For 10 crystals of space group C2, the table gives the band gaps as calculated with HSE06@PBE. The calculations were run in GPAW 26.7.0. Before these calculations, the structures had been relaxed with PBEsol. The mean atomic mass column does not come from the calculations but from the chemical formula.

| crystal | band gap (eV) | mean atomic mass (u) |
|---|---|---|
| Sn2Se3S | 2.0 | 84 |
| In2Au2S3O3 | 1.0 | 77 |
| Ga3In2N5 | 1.7 | 51 |
| Ge3Sn3N8 | 1.8 | 49 |
| GeSn3F8 | 4.2 | 48 |
| Ga4N3F3 | 2.6 | 38 |
| HfSi2O6 | 6.9 | 37 |
| CdSi2SnO7 | 4.5 | 36 |
| B3AsO6 | 6.2 | 20 |
| GeC3O8 | 6.0 | 20 |

The band gap ranges from 1.0 eV for In2Au2S3O3 to 6.9 eV for HfSi2O6. Looking down the columns, the crystals with the higher mean atomic mass usually have the smaller band gap. Compare Sn2Se3S and Ga3In2N5: the mean atomic mass is higher for Sn2Se3S (84 u, against 51 u), but the band gap is larger (2.0 eV, against 1.7 eV). If you separate the 5 crystals that contain oxygen from the others, the mean band gap comes to 4.9 eV for them and 2.5 eV for the rest.